### Longitudinal speed of sound and volume per atom for a set of crystals that contain nitrogen

Each row gives the calculated longitudinal speed of sound and volume per atom of one of 16 crystals that contain nitrogen (r2SCAN, the unnamed code).

| crystal | longitudinal speed of sound (km/s) | volume per atom (Å³) |
|---|---|---|
| ScIn3N4 (P3m1) | 5.950 | 15.269 |
| Zr5HfAl2N2 (Amm2) | 6.383 | 17.357 |
| Mn2FeC6N6 (P-31m) | 6.533 | 13.315 |
| Hf2NbCN2 (P3m1) | 6.633 | 11.588 |
| TaN (WC type) | 6.849 | 10.767 |
| ScAl2In3N6 (P31m) | 6.866 | 13.534 |
| ScInN2 (R-3m) | 7.394 | 11.995 |
| Nb4CN3 (P4/mmm) | 8.097 | 10.863 |
| Al3InN4 (P-43m) | 8.551 | 11.568 |
| Sc2AlInN4 (Pmmm) | 8.727 | 10.978 |
| TiPN3 (Amm2) | 9.392 | 12.740 |
| Si3Ge3N8 (C2) | 9.461 | 10.380 |
| Ti3NbN4 (Cmmm) | 9.497 | 9.809 |
| ScN (rock salt) | 10.090 | 11.375 |
| Ti3AlN4 (R-3m) | 10.404 | 9.216 |
| B6AsN5 (Cm) | 12.578 | 7.082 |

B6AsN5 has the highest longitudinal speed of sound in the table, 12.578 km/s, and ScIn3N4 the lowest, 5.950 km/s. In most pairs of crystals, the one with the larger volume per atom has the lower longitudinal speed of sound. Compare TiPN3 and TaN: the volume per atom is 12.740 Å³ against 10.767 Å³, so larger for TiPN3, but the longitudinal speed of sound of TiPN3, 9.392 km/s, is higher than the 6.849 km/s of TaN. Similar in volume per atom, at 11.588 Å³ and 11.375 Å³, Hf2NbCN2 and ScN differ clearly in longitudinal speed of sound, at 6.633 km/s and 10.090 km/s. Averaged over the 3 crystals that contain titanium, the longitudinal speed of sound is 9.764 km/s, against 8.009 km/s for the remainder.